The table lists the band gap and refractive index of 10 crystals with the half-Heusler structure. All values were calculated with LDA in Quantum ESPRESSO.

| crystal | band gap (eV) | long-wavelength refractive index |
|---|---|---|
| BaClF | 5.8 | 1.7 |
| CaClF | 6.0 | 1.7 |
| SrHF | 4.2 | 1.7 |
| CaHF | 4.4 | 1.7 |
| MgHF | 4.1 | 1.7 |
| BaHF | 3.4 | 1.7 |
| PbClF | 3.6 | 2.1 |
| HfPtGe | 1.2 | 4.1 |
| TiPtSi | 0.9 | 4.2 |
| TiPtGe | 0.9 | 4.4 |

Consider MgHF 4.1 eV, CaHF 4.4 eV, SrHF 4.2 eV, BaHF 3.4 eV. One element goes down a group from each crystal to the next. The band gap does not change in one direction. The band gap and the refractive index tend to move in opposite directions. A larger band gap mostly goes with a lower refractive index. Compare PbClF and BaHF. PbClF has a larger band gap, 3.6 eV against 3.4 eV. Yet its refractive index is higher, 2.1 against 1.7. Split the table into the 7 crystals that contain fluorine and the rest. The mean band gap is 4.5 eV for the first group and 1.0 eV for the second.